## Table of band gap, ionisation energy and surface energy for films that contain magnesium

For 16 films that contain magnesium, this entry gives band gap, ionisation energy and surface energy as obtained from PBEsol calculations in GPAW.

```
crystal	crystal structure	film	band gap (eV)	ionisation energy (eV)	surface energy (J/m²)
MgV2O6(110)	C2/m	9.8 Å	2.47	7.4	0.58
MgSiO3(100)	C2/m	15.5 Å	3.31	6.6	1.11
K2MgCl4(100)	I4/mmm	4.9 Å	4.75	6.5	0.15
MgSe(11-20)	wurtzite	6.3 Å	2.84	6.1	0.50
MgCdSe2(11-20)	P3m1	6.4 Å	2.17	5.9	0.41
MgTiBi2O6(11-20)	R-3	11.3 Å	1.91	5.8	1.09
MgCd2Te3(010)	Imm2	13.7 Å	1.59	5.5	0.28
MgZn2Te3(11-20)	P3m1	6.5 Å	1.69	5.4	0.35
Mg2AsI(11-20)	R3m	4.4 Å	1.91	5.3	0.32
MgGeAs2(110)	I-42d	8.4 Å	0.82	5.2	0.65
Mg2OsH6(111)	Fm-3m	7.6 Å	3.16	5.2	0.55
MgS(110)	rock salt	14.6 Å	1.78	5.1	1.02
Mg3ZnO4(010)	C2/m	6.0 Å	1.54	4.8	2.05
Mg3Bi2(11-20)	P-3m1	4.7 Å	0.97	4.6	0.44
Mg6SiGe2(001)	Immm	13.5 Å	0.32	3.9	0.85
Mg2Ge(111)	antifluorite	7.3 Å	0.64	3.4	0.65
```

A larger band gap goes, on the whole, with a higher ionisation energy. Mg2OsH6(111) runs against this tendency: its band gap of 3.16 eV is larger than that of MgTiBi2O6(11-20) (1.91 eV), yet its ionisation energy, 5.2 eV, is lower than the 5.8 eV of MgTiBi2O6(11-20). Of the crystals listed, MgV2O6(110) has the highest ionisation energy, 7.4 eV, and Mg2Ge(111) the lowest, 3.4 eV.